## Sheets that contain tantalum, calculated density of states near the Fermi level and work function

This table holds calculated density of states near the Fermi level and work function for 10 sheets that contain tantalum. The method was rev-vdW-DF2, and the program was CP2K 2026.2. The input structures had been relaxed with PBE+D3(BJ) first.

```
crystal                    form  DOS within 0.2 eV of the Fermi level (states/eV per atom)  work function (eV)
Ta2PdS6            single layer                                                      0.154               5.685
TaMoS4             single layer                                                      0.464               6.159
ZrHfTaSe6              2 layers                                                      0.382               5.124
TaSeS              single layer                                                      0.484               5.017
ZrHf2TaSe8         single layer                                                      0.306               5.204
HfTaSn2S8          single layer                                                      0.143               6.027
TaWSeS3                2 layers                                                      0.479               5.985
TaSe2              single layer                                                      0.809               5.540
Ta2NiSe5               2 layers                                                      0.207               5.081
TaS2        parallel, S over Ta                                                      0.744               6.134
```

Plotted against the density of states near the Fermi level, the work function shows no clear pattern. Group 1: the 6 crystals that contain selenium, mean work function 5.325 eV. Group 2: all others, mean work function 6.001 eV.